Films with (110) faces that contain sulfur and their electron affinity and minimum direct gap

We ran HSE06 calculations in VASP on 6 films with (110) faces that contain sulfur, and what you see in the table are the resulting electron affinity and minimum direct gap. Just so it's clear, the relaxation of the structures was done earlier, with r2SCAN.

| crystal | crystal structure | film | electron affinity (eV) | minimum direct gap (eV) |
|---|---|---|---|---|
| CuInS2(110) | I-42d | 7.8 Å | 4.07 | 1.750 |
| TiSnS4(110) | Imma | 7.5 Å | 5.25 | 1.445 |
| GaInS3(110) | C2/m | 11.0 Å | 5.08 | 1.093 |
| HgS(110) | zinc blende | 16.7 Å | 5.04 | 1.040 |
| Ga2GeS(110) | I-42d | 4.0 Å | 3.42 | 2.212 |
| ZnCu2GeSe2S2(110) | Pmn2_1 | 10.0 Å | 3.51 | 2.112 |

There's a tendency here in the other direction. Where the minimum direct gap is larger, the electron affinity is usually smaller. If you compare TiSnS4(110) with HgS(110), it goes against the trend. TiSnS4(110) has the larger minimum direct gap (1.445 eV against 1.040 eV), and still its electron affinity (5.25 eV) is larger than that of HgS(110) (5.04 eV). The minimum direct gap spans from 1.040 eV for HgS(110) up to 2.212 eV for Ga2GeS(110).